Point defects in crystals that contain oxygen compared by maximum shift of a host atom, density of states near the Fermi level and outward shift of the neighbours

This table holds maximum shift of a host atom, density of states near the Fermi level and outward shift of the neighbours for 7 point defects in crystals that contain oxygen. The values come from PBEsol calculations run in VASP 6.6.1.

```
crystal    crystal structure                                               defect  max. shift of a host atom (Å)  DOS within 0.4 eV of the Fermi level (states/eV per atom)  mean outward shift of neighbours (Å)
SrPd3O4                Pm-3n                  Sr-on-Pd antisite, cell of 32 atoms                           0.23                                                      0.192                                  0.23
RuO2                P4_2/mnm                         Ru vacancy, cell of 23 atoms                           0.23                                                      0.538                                  0.19
Sr3AlO                 Pm-3m                         Sr vacancy, cell of 39 atoms                           0.20                                                      0.724                                  0.15
BaMoO3      cubic perovskite                          O vacancy, cell of 39 atoms                           0.03                                                      0.408                                  0.02
Ba2TiMoO6             P4/mmm                  Ti-on-Ba antisite, cell of 30 atoms                           0.27                                                      0.394                                 -0.05
Ta6O                    C2/m                          O vacancy, cell of 27 atoms                           0.29                                                      0.762                                 -0.07
IrRu2WO8                Cmmm  O vacancy (next to 1 Ir and 2 Ru), cell of 23 atoms                           0.49                                                      0.565                                 -0.31
```

In most pairs, the crystal with the larger outward shift of the neighbours has the smaller maximum shift of a host atom. The tendency does not hold for the Sr-on-Pd antisite in SrPd3O4 and the O vacancy in BaMoO3. The outward shift of the neighbours of the Sr-on-Pd antisite in SrPd3O4 is larger, at 0.23 Å against 0.02 Å, but its maximum shift of a host atom is larger: 0.23 Å against 0.03 Å. For the maximum shift of a host atom, the two ends of the table are the O vacancy in BaMoO3 at 0.03 Å and the O vacancy in IrRu2WO8 at 0.49 Å.